Change in volume per atom, distance to the site's neighbours and maximum atomic spin moment of point defects in crystals that contain antimony

The table below lists the change in volume per atom, distance to the site's neighbours and maximum atomic spin moment of 19 point defects in crystals that contain antimony, calculated with PBEsol in VASP.

| crystal | crystal structure | defect | change in volume (%) | mean distance to neighbours (Å) | max. spin moment of an atom (μB) |
|---|---|---|---|---|---|
| BaMn2Sb2 | I4/mmm | Sr-doped, cell of 25 atoms | -0.923 | 3.531 | 3.52 |
| Na3Sb | P6_3/mmc | Sn-doped, cell of 24 atoms | 1.126 | 3.313 | 0.21 |
| Ca4Sb2Se | P-6m2 | 12.5% Sn | -0.067 | 3.079 | 0.06 |
| Mn2CuAgSb2 | P-4m2 | Te-doped, cell of 24 atoms | 0.610 | 2.946 | 3.60 |
| SrMnSbF | P4/nmm | Zn-doped, cell of 32 atoms | 0.301 | 2.856 | 3.62 |
| RbMnSb | P4/nmm | Mg-doped, −1.5% biaxial strain in the (001) plane, cell of 24 atoms | 0.520 | 2.823 | 3.81 |
| InSb | zinc blende | Hf-doped, cell of 32 atoms | 0.203 | 2.786 | 0.34 |
| AlIn2Sb3 | Cm | 25% Ti | -2.137 | 2.714 | 0.81 |
| Al4InSb5 | R3m | Ti-doped, cell of 30 atoms | 0.423 | 2.699 | 0.79 |
| MnCuSb | I-4m2 | Cd-doped, cell of 24 atoms | -0.688 | 2.605 | 3.82 |
| Mn2NiPdSb2 | R3m | 25% V, +2% biaxial strain in the (0001) plane | 0.028 | 2.581 | 3.80 |
| Cr3NiSb4 | P-3m1 | 25% As | -5.245 | 2.571 | 2.62 |
| NaFe4Sb12 | Im-3 | 25% Ni | -0.311 | 2.560 | 0.33 |
| DyNiSb | half-Heusler | 25% Hf | -2.647 | 2.558 | 4.64 |
| Li3SbS3 | R-3 | Zn-doped, cell of 28 atoms | -4.869 | 2.521 | 0.13 |
| MnNiSb | half-Heusler | 25% Ge | -4.048 | 2.424 | 3.56 |
| TiNbSbO6 | P-1 | 8.33% N | 1.602 | 2.063 | 0.50 |
| Li2TaSbO6 | R3 | Mo-doped, cell of 40 atoms | -0.364 | 1.958 | 0.64 |
| CsSbP2O8 | P-3 | 4.17% N | 0.843 | 1.592 | 0.54 |

The maximum atomic spin moment and the change in volume per atom appeared unrelated for this set. Of all entries, DyNiSb with 25% Hf had the largest maximum atomic spin moment (4.64 μB) and Ca4Sb2Se with 12.5% Sn the smallest (0.06 μB).